## A table of electron affinity and ionisation energy for sheets that contain tellurium

For 13 sheets that contain tellurium, we calculate the electron affinity and ionisation energy with HSE06, running the calculations in VASP, and collect the results in the table below. Before these calculations, PBEsol relaxes the crystal structures.

```json
[
  {"crystal": "Sc2Te3", "electron affinity (eV)": 4.470, "ionisation energy (eV)": 5.61},
  {"crystal": "ZnTe", "electron affinity (eV)": 3.710, "ionisation energy (eV)": 5.56},
  {"crystal": "Bi3SbTe3Se3", "electron affinity (eV)": 4.715, "ionisation energy (eV)": 5.58},
  {"crystal": "MnBiSbTe4", "electron affinity (eV)": 3.796, "ionisation energy (eV)": 4.88},
  {"crystal": "Bi6Te6SeS2", "electron affinity (eV)": 4.378, "ionisation energy (eV)": 5.89},
  {"crystal": "ScBiTeSe2", "electron affinity (eV)": 4.836, "ionisation energy (eV)": 6.23},
  {"crystal": "Zr4TeSeS6", "electron affinity (eV)": 4.999, "ionisation energy (eV)": 5.93},
  {"crystal": "WTe2", "electron affinity (eV)": 3.281, "ionisation energy (eV)": 5.01},
  {"crystal": "Bi3SbTe4Se2", "electron affinity (eV)": 4.515, "ionisation energy (eV)": 5.67},
  {"crystal": "BiAsTe2Se", "electron affinity (eV)": 4.374, "ionisation energy (eV)": 5.30},
  {"crystal": "Sb2Te2Se", "electron affinity (eV)": 3.953, "ionisation energy (eV)": 5.27},
  {"crystal": "Sc2SnTe4", "electron affinity (eV)": 4.223, "ionisation energy (eV)": 5.23},
  {"crystal": "BiSbTe2Se", "electron affinity (eV)": 4.275, "ionisation energy (eV)": 5.34}
]
```

The electron affinity ranges from 3.281 eV for WTe2 up to 4.999 eV for Zr4TeSeS6. Crystals with a higher ionisation energy mostly have a larger electron affinity as well. The trend does not hold for ZnTe and Sc2SnTe4. The ionisation energy of ZnTe (5.56 eV) exceeds that of Sc2SnTe4 (5.23 eV), while the electron affinity of ZnTe (3.710 eV) is smaller than the 4.223 eV of Sc2SnTe4.